Minimum direct gaps of crystals of four elements

The table lists the minimum direct gaps of 9 crystals of four elements, calculated with B3LYP in VASP. Structures were not relaxed with the method used here but earlier, with PBEsol. Unlike the other columns, the mean atomic mass is not calculated but taken from the formula.

\begin{tabular}{lrrr}
\hline
crystal & structure & mean atomic mass (u) & minimum direct gap (eV) \\
\hline
Ba2TiSnO6 & Fm-3m & 53.7 & 5.0 \\
InCuW2O8 & C2/c & 56.2 & 2.0 \\
AlCuW2O8 & C2/c & 48.9 & 2.3 \\
GaCuW2O8 & C2/c & 52.4 & 2.1 \\
MgAlSe2I & P2/m & 67.2 & 2.7 \\
Sr2ZrHfO6 & P4/m & 54.1 & 5.6 \\
Ba2HfTiO6 & Amm2 & 59.7 & 4.9 \\
ScGaCu2O4 & P-3m1 & 38.2 & 4.0 \\
Ba3HfTi2O9 & Cmm2 & 55.3 & 4.3 \\
\hline
\end{tabular}

The minimum direct gap and the mean atomic mass show no clear relation in this table. For the minimum direct gap, the extremes are Sr2ZrHfO6 at 5.6 eV and InCuW2O8 at 2.0 eV.